Films that contain aluminium: minimum direct gap and ionisation energy

For 16 films that contain aluminium I calculated the minimum direct gap and ionisation energy with HSE06@PBE, using GPAW, and collected the results below. The crystal structures were relaxed with PBEsol beforehand.

| crystal | crystal structure | film | minimum direct gap (eV) | ionisation energy (eV) |
|---|---|---|---|---|
| Li3AlGa2O6(010) | C2/m | 4.3 Å | 3.70 | 6.657 |
| Al4GaP5(100) | I-4 | 4.3 Å | 1.28 | 6.191 |
| InAlN2(010) | – | 12 Å, In at the surface | 2.23 | 6.019 |
| AlPO4(100) | I-4 | 7.6 Å | 5.60 | 9.775 |
| AlGaInAs3(010) | Imm2 | 4.1 Å | 2.06 | 5.588 |
| AlIn2As3(010) | Imm2 | 6.3 Å | 1.58 | 5.328 |
| LiAlO2(001) | P4_12_12 | 9.4 Å | 5.52 | 7.651 |
| AlBAsN(11-20) | R3m | 6.5 Å | 2.06 | 5.382 |
| Al3As2P(010) | Cc | 6.0 Å | 0.85 | 5.763 |
| Al3AsP2(11-20) | P3m1 | 5.9 Å | 1.12 | 5.939 |
| AlGa3In2N6(10-10) | P31m | 14.8 Å | 2.40 | 6.271 |
| Al5As4P(100) | I-4 | 17.8 Å | 1.07 | 4.984 |
| AlBP2(11-20) | P3m1 | 10.5 Å | 1.69 | 5.218 |
| AlGa2As3(010) | Cm | 12.1 Å | 1.82 | 5.392 |
| GaAlAs2(11-20) | P3m1 | 10.0 Å | 2.16 | 5.649 |
| AlB3PN3(010) | Cm | 7.0 Å | 2.14 | 5.826 |

Of all the crystals here, Al5As4P(100) has the lowest ionisation energy, 4.984 eV, and AlPO4(100) the highest, 9.775 eV. Ionisation energy and minimum direct gap tend to move together here. The crystals with a higher ionisation energy mostly show a larger minimum direct gap. Compare Al3AsP2(11-20) and AlBAsN(11-20): Al3AsP2(11-20) has an ionisation energy of 5.939 eV and AlBAsN(11-20) one of 5.382 eV, so Al3AsP2(11-20) has the higher ionisation energy. Its minimum direct gap is smaller, though: 1.12 eV for Al3AsP2(11-20), 2.06 eV for AlBAsN(11-20). For the 3 crystals that contain oxygen, the ionisation energy averages 8.028 eV. The others average 5.658 eV.